All values below are calculated results, not measurements: density, Fermi velocity and volume per atom of 11 crystals that contain iridium, obtained with PBE using GPAW.

```json
[
  {"crystal": "VIr3", "structure": "Cu3Au type", "density (g/cm³)": 18.517, "mean Fermi velocity (×10⁵ m/s)": 4.527, "volume per atom (Å³)": 14.1},
  {"crystal": "GaIr2Bi", "structure": "P-6m2", "density (g/cm³)": 14.203, "mean Fermi velocity (×10⁵ m/s)": 6.137, "volume per atom (Å³)": 19.4},
  {"crystal": "AlAgPtIr", "structure": "P4mm", "density (g/cm³)": 14.006, "mean Fermi velocity (×10⁵ m/s)": 4.594, "volume per atom (Å³)": 15.5},
  {"crystal": "MgIr2Sn", "structure": "Heusler", "density (g/cm³)": 13.620, "mean Fermi velocity (×10⁵ m/s)": 3.393, "volume per atom (Å³)": 16.1},
  {"crystal": "IrSi", "structure": "CsCl type", "density (g/cm³)": 13.499, "mean Fermi velocity (×10⁵ m/s)": 3.447, "volume per atom (Å³)": 13.6},
  {"crystal": "GaIr2Sn", "structure": "P-6m2", "density (g/cm³)": 12.996, "mean Fermi velocity (×10⁵ m/s)": 5.282, "volume per atom (Å³)": 18.3},
  {"crystal": "Al2PtIr", "structure": "P4/mmm", "density (g/cm³)": 12.794, "mean Fermi velocity (×10⁵ m/s)": 8.664, "volume per atom (Å³)": 14.3},
  {"crystal": "ZnRhIrGe", "structure": "F-43m", "density (g/cm³)": 12.776, "mean Fermi velocity (×10⁵ m/s)": 3.717, "volume per atom (Å³)": 14.1},
  {"crystal": "TiCu2Ir", "structure": "F-43m", "density (g/cm³)": 11.043, "mean Fermi velocity (×10⁵ m/s)": 3.793, "volume per atom (Å³)": 13.8},
  {"crystal": "CoIrSi2", "structure": "P4/mmm", "density (g/cm³)": 10.512, "mean Fermi velocity (×10⁵ m/s)": 3.083, "volume per atom (Å³)": 12.1},
  {"crystal": "MgIrSb2", "structure": "R3m", "density (g/cm³)": 6.453, "mean Fermi velocity (×10⁵ m/s)": 5.166, "volume per atom (Å³)": 29.6}
]
```

Density ranges from 6.453 g/cm³ for MgIrSb2 to 18.517 g/cm³ for VIr3. I see no consistent connection between Fermi velocity and density in these data.